Using UPET 0.3.1 at the PET-OMAD-S level, we calculated the density and mean nearest-neighbour distance of 8 crystals of space group Amm2 that contain carbon. The table summarizes the results. The mean atomic mass is not a calculated result but follows from the chemical formula.

```
crystal      density (g/cm³)  mean nearest-neighbour distance (Å)  mean atomic mass (u)
Y2Re4SiGeC2             11.2                               2.1969                 104.7
TaW2CN2                 15.7                               2.1781                  98.1
NbW2CN2                 13.3                               2.1732                  83.4
VW2CN2                  13.2                               2.1338                  76.4
Hf3Nb5C2N6              10.4                               2.1900                  69.3
Mo3B2C                   8.3                               1.8833                  53.6
ZrV3CN3                  6.6                               2.0242                  37.3
RbBC7                    2.4                               1.6201                  20.0
```

Crystals with a higher mean atomic mass tend to have a larger mean nearest-neighbour distance as well. The trend does not hold for NbW2CN2 and Hf3Nb5C2N6. Although the mean atomic mass of NbW2CN2 is higher (83.4 u versus 69.3 u), its mean nearest-neighbour distance, 2.1732 Å, is smaller than that of Hf3Nb5C2N6, 2.1900 Å. Y2Re4SiGeC2 has the largest mean nearest-neighbour distance in the table at 2.1969 Å, while RbBC7 has the smallest at 1.6201 Å. Going down the group for the varied element, the mean nearest-neighbour distance increases at every step (VW2CN2 2.1338 Å, NbW2CN2 2.1732 Å, TaW2CN2 2.1781 Å).